The table lists band gaps for 17 crystals of two elements, calculated with HSE06 in VASP 6.6.1. The crystal structures used here had been relaxed with PBE. Mean atomic mass follows directly from composition and needs no calculation.

\begin{tabular}{lrr}
\hline
crystal & band gap (eV) & mean atomic mass (u) \\
\hline
CuCl (zinc blende) & 2.35 & 49 \\
SnS2 (I-42d) & 2.97 & 61 \\
GaP (wurtzite) & 2.10 & 50 \\
SnO2 (P6\_222) & 3.44 & 50 \\
NaCl (P6\_3/mmc) & 6.05 & 29 \\
V2O5 (C2/c) & 2.52 & 26 \\
CsCl (rock salt) & 6.10 & 84 \\
AlAs (zinc blende) & 2.18 & 51 \\
CuCl (wurtzite) & 2.37 & 49 \\
WS3 (ReO3 type) & 0.00 & 70 \\
MnF2 (rutile) & 4.86 & 31 \\
HfO2 (rutile) & 5.52 & 70 \\
Si3Sb4 (P6\_3/m) & 0.00 & 82 \\
AlP (R-3m) & 1.32 & 29 \\
Ta2O5 (Pmm2) & 3.37 & 63 \\
InAs (rock salt) & 0.00 & 95 \\
MgO (Pm-3n) & 4.44 & 20 \\
\hline
\end{tabular}

Band gap and mean atomic mass show no clear relation in this table. NaCl and CsCl have nearly the same band gap (6.05 eV, 6.10 eV) but clearly different mean atomic mass (29 u, 84 u).